Quantum ESPRESSO calculations with PBE gave the mean nearest-neighbour distance and density of the 13 crystals of space group P6/mmm tabulated below. The formula, not the calculation, gives the mean atomic mass.

<table>
<tr><th>crystal</th><th>mean nearest-neighbour distance (Å)</th><th>mean atomic mass (u)</th><th>density (g/cm³)</th></tr>
<tr><td>Li3N</td><td>2.016</td><td>8.71</td><td>1.307</td></tr>
<tr><td>BaP2</td><td>2.784</td><td>66.43</td><td>4.474</td></tr>
<tr><td>BaSb2</td><td>3.270</td><td>126.95</td><td>5.754</td></tr>
<tr><td>WO3</td><td>1.918</td><td>57.96</td><td>6.258</td></tr>
<tr><td>BaBi2</td><td>3.394</td><td>185.10</td><td>7.696</td></tr>
<tr><td>WSe3</td><td>2.477</td><td>105.19</td><td>5.332</td></tr>
<tr><td>TlPb2</td><td>3.332</td><td>206.26</td><td>10.701</td></tr>
<tr><td>Hg</td><td>3.242</td><td>200.59</td><td>11.295</td></tr>
<tr><td>NaHg2</td><td>3.104</td><td>141.39</td><td>9.101</td></tr>
<tr><td>BaAs2</td><td>2.966</td><td>95.72</td><td>5.511</td></tr>
<tr><td>YZr3B8</td><td>2.072</td><td>37.42</td><td>5.821</td></tr>
<tr><td>CsW3O9</td><td>2.041</td><td>63.72</td><td>7.351</td></tr>
<tr><td>AlP2</td><td>2.535</td><td>29.64</td><td>3.106</td></tr>
</table>

Mean atomic mass and density tend to rise together: a higher mean atomic mass mostly means a higher density. WSe3 and WO3 run against the tendency. WSe3 has the higher mean atomic mass, 105.19 u against 57.96 u, yet the lower density, 5.332 g/cm³ against 6.258 g/cm³.

More room per atom makes WSe3 the less dense crystal: 32.8 Å³, compared with 15.4 Å³ for WO3. This more than offsets its heavier atoms. The density is highest for Hg and lowest for Li3N, at 11.295 g/cm³ and 1.307 g/cm³. The density rises at every step down the group: BaP2 4.474 g/cm³, BaAs2 5.511 g/cm³, BaSb2 5.754 g/cm³, BaBi2 7.696 g/cm³.